For 7 crystals of 5 elements, the formation energy and density given below were calculated with r2SCAN using GPAW.

| crystal | formation energy (eV/atom) | density (g/cm³) |
|---|---|---|
| Ta3Nb2VAs3P3 (C2) | -0.8222 | 9.3 |
| Ti2Ta2NbVC6 (Amm2) | -0.8082 | 8.8 |
| Ba4Zr2HfTiO12 (I4mm) | -3.5421 | 6.7 |
| Cu2HgSnSe2S2 (Fmm2) | -0.3720 | 6.0 |
| AlIn2BSb2As2 (Amm2) | -0.0293 | 5.3 |
| Mg2ZnAl3Sb3Te3 (Cm) | -0.5458 | 4.3 |
| CsKNaAlH6 (F-43m) | -0.3212 | 2.6 |

Among these crystals the formation energy is highest for AlIn2BSb2As2 (-0.0293 eV/atom) and lowest for Ba4Zr2HfTiO12 (-3.5421 eV/atom). The density broadly runs against the formation energy: crystals whose formation energy is higher mostly have a lower density. Ta3Nb2VAs3P3 departs from this: its formation energy is higher than that of Ba4Zr2HfTiO12 (-0.8222 eV/atom against -3.5421 eV/atom), yet its density is higher (9.3 g/cm³ against 6.7 g/cm³). The 3 crystals that contain aluminium have a mean formation energy of -0.2988 eV/atom, the others one of -1.3861 eV/atom.